# Crystals of space group I4/mmm: elastic constant C13 and elastic constant C11

For 16 crystals of space group I4/mmm the table gives elastic constant C13 and elastic constant C11, each value calculated at the MACE-MPA-0 level with MACE 0.3.16.

| crystal | C13 (GPa) | C11 (GPa) |
|---|---|---|
| ZnPb2Se3 | 1 | 52 |
| NaIn2 | 18 | 36 |
| Ca5S4O | 23 | 106 |
| TiMn4Al8 | 44 | 242 |
| SrMnSi2 | 49 | 93 |
| Zr2HfSe6 | 62 | 82 |
| La2PO2 | 64 | 177 |
| Sr2TiO4 | 77 | 223 |
| ZrV2Si2 | 89 | 141 |
| Al2Fe | 98 | 219 |
| AgPt2BiO4 | 103 | 170 |
| Sc3Al2N5 | 133 | 400 |
| MnCo5Ni2 | 141 | 356 |
| Fe2NiPt | 155 | 239 |
| Ta8Pd | 188 | 273 |
| Rh8Mo | 211 | 485 |

If you run down the column, Rh8Mo has the highest elastic constant C11 at 485 GPa, and NaIn2 has the lowest at 36 GPa. There is a tendency here: where the elastic constant C11 is higher, the elastic constant C13 is usually higher too. Compare TiMn4Al8 with ZrV2Si2. The elastic constant C11 is higher for TiMn4Al8 (242 GPa against 141 GPa), but the elastic constant C13 of TiMn4Al8 is lower (44 GPa against 89 GPa). Another exception shows up when you put Sr2TiO4 next to AgPt2BiO4. The elastic constant C11 of Sr2TiO4 is higher, 223 GPa to 170 GPa, while its elastic constant C13 is lower, 77 GPa to 103 GPa. The elastic constant C11 of TiMn4Al8 is 242 GPa and that of Fe2NiPt is 239 GPa, about the same. Their elastic constants C13, though, come out quite different: 44 GPa and 155 GPa.